I ran PET-OMAD-S calculations in UPET for 7 crystals that contain tin, and the table gives their volume per atom and isotopically pure lattice thermal conductivity at 300 K.

\begin{tabular}{lrrr}
\hline
crystal & structure & volume per atom (Å³) & lattice thermal conductivity at 300 K, single isotopes (W/(m K)) \\
\hline
CaSnB2O6 & R-3 & 10.99 & 9.69 \\
Mg2SnO4 & spinel & 11.30 & 27.45 \\
SnO2 & Pbcn & 11.92 & 22.91 \\
Si7Sn & Pmm2 & 21.52 & 30.22 \\
GeSn3O8 & Cmmm & 11.46 & 25.62 \\
HfNiSn & half-Heusler & 18.39 & 15.02 \\
CdAg2SnSe4 & I-42m & 27.18 & 0.86 \\
\hline
\end{tabular}

In this table, the isotopically pure lattice thermal conductivity at 300 K and the volume per atom show no clear relation. The isotopically pure lattice thermal conductivity at 300 K is highest for Si7Sn (30.22 W/(m K)) and lowest for CdAg2SnSe4 (0.86 W/(m K)).